# Band gaps for a set of crystals that contain hydrogen

For 8 crystals that contain hydrogen, the table gives band gaps. The values come from LDA calculations that I run in VASP 6.6.1. The geometries are those relaxed with rVV10, a separate step with another method. The mean atomic mass is taken from the formula, not from the calculations.

| crystal | structure | mean atomic mass (u) | band gap (eV) |
|---|---|---|---|
| MgH6C2 | P2_1/c | 6 | 3.328 |
| H9C11O | P-1 | 7 | 1.891 |
| H15C7N2ClO4 | P1 | 8 | 4.205 |
| H12C20S | P-1 | 9 | 0.795 |
| ZnH6C2 | P2_1/c | 11 | 4.036 |
| H11C23S2O2F5 | P-1 | 11 | 1.570 |
| HgH6C2 | P2_1/c | 26 | 3.921 |
| AuHO2 | Pmn2_1 | 57 | 0.990 |

I see no clear relation between the mean atomic mass and the band gap in this table. The band gap ranges from 0.795 eV for H12C20S up to 4.205 eV for H15C7N2ClO4.